### Crystals that contain iodine compared by effective hole mass and band gap

This table holds effective hole mass and band gap for 15 crystals that contain iodine. The values come from PBE calculations in FLEUR MaX-R8.1. All calculations use structures relaxed earlier with PBEsol. No calculation enters the mean atomic mass, which follows from the formula.

| crystal | mean atomic mass (u) | hole mass (mₑ) | band gap (eV) |
|---|---|---|---|
| Cs2NaI3 (P-3m1) | 111.58 | 1.189 | 3.71 |
| Cs3I2Br (I4/mmm) | 122.07 | 1.182 | 4.00 |
| CsI (rock salt) | 129.91 | 1.179 | 4.04 |
| Li2CuI3 (P-3m1) | 76.35 | 0.951 | 1.66 |
| LiI (wurtzite) | 66.92 | 0.920 | 4.49 |
| Cs2RbI3 (P-3m1) | 122.00 | 0.889 | 3.82 |
| CaIF (P4/nmm) | 61.99 | 0.828 | 4.12 |
| RbLuAsI (R3m) | 115.56 | 0.792 | 2.00 |
| NaI (rock salt) | 74.95 | 0.758 | 3.73 |
| FePI (Pmn2_1) | 71.24 | 0.556 | 0.35 |
| MgZnPI (P3m1) | 61.89 | 0.535 | 0.91 |
| Ag6ICl5 (Cmmm) | 79.28 | 0.496 | 0.67 |
| TlSbI4 (Cmmm) | 138.96 | 0.342 | 0.52 |
| Cs2AgBiI4Br2 (I4/mmm) | 125.01 | 0.311 | 0.80 |
| Tl2IBr (P4/mmm) | 153.89 | 0.300 | 1.59 |

- As a rule, a larger band gap goes with a larger effective hole mass in this table.
- One exception: CaIF has a larger band gap than Cs2NaI3 (4.12 eV against 3.71 eV), while its effective hole mass is smaller (0.828 mₑ against 1.189 mₑ).
- The 5 crystals that contain caesium have a mean effective hole mass of 0.950 mₑ, the others one of 0.648 mₑ.